Crystals that contain lithium: elastic constant C13, bulk modulus and Debye temperature

Below are 17 crystals that contain lithium with their elastic constant C13, bulk modulus and Debye temperature, all computed at the PBEsol level using VASP 6.6.1.

| crystal | C13 (GPa) | bulk modulus (GPa) | elastic Debye temperature (K) |
|---|---|---|---|
| LiTiO2 (P4/mmm) | 81.1 | 210.25 | 908.8 |
| Li7NbO6 (R3) | 65.3 | 99.40 | 690.6 |
| LiGaO2 (R-3m) | 42.4 | 133.14 | 638.3 |
| Li2HfN2 (P-3m1) | 58.9 | 144.23 | 629.0 |
| Li5MoP2N (P4/mmm) | 29.5 | 87.62 | 614.5 |
| CaLiP (P-62m) | 28.8 | 53.19 | 536.8 |
| LiScS2 (R-3m) | 27.7 | 59.67 | 483.4 |
| CaLi4MgSi2 (R3m) | 25.2 | 27.40 | 404.5 |
| LiRuN (P6_3mc) | 39.6 | 108.01 | 366.6 |
| Li2ZnSiS4 (I-4) | 42.1 | 47.93 | 357.2 |
| LiIrS2 (P-3m1) | 38.8 | 80.28 | 337.7 |
| Li2CuSb (P6_3/mmc) | 8.0 | 47.19 | 328.4 |
| LiAsF6 (R-3) | 14.1 | 18.43 | 325.5 |
| LiTaSe2 (P6_3/mmc) | 41.0 | 76.03 | 322.0 |
| LiYSe2 (R-3m) | 23.4 | 45.54 | 286.8 |
| LiCdSb (P6_3mc) | 19.4 | 41.88 | 197.6 |
| Li2HgSiTe4 (I-42m) | 22.7 | 29.53 | 146.3 |

- As the bulk modulus rises, the Debye temperature mostly rises too, though not in every case.
- LiTaSe2 runs against this trend: its bulk modulus is higher than that of CaLi4MgSi2 (76.03 GPa against 27.40 GPa), yet its Debye temperature, at 322.0 K, is lower than the 404.5 K of CaLi4MgSi2.
- Of all entries, LiTiO2 has the highest Debye temperature, at 908.8 K, and Li2HgSiTe4 the lowest, at 146.3 K.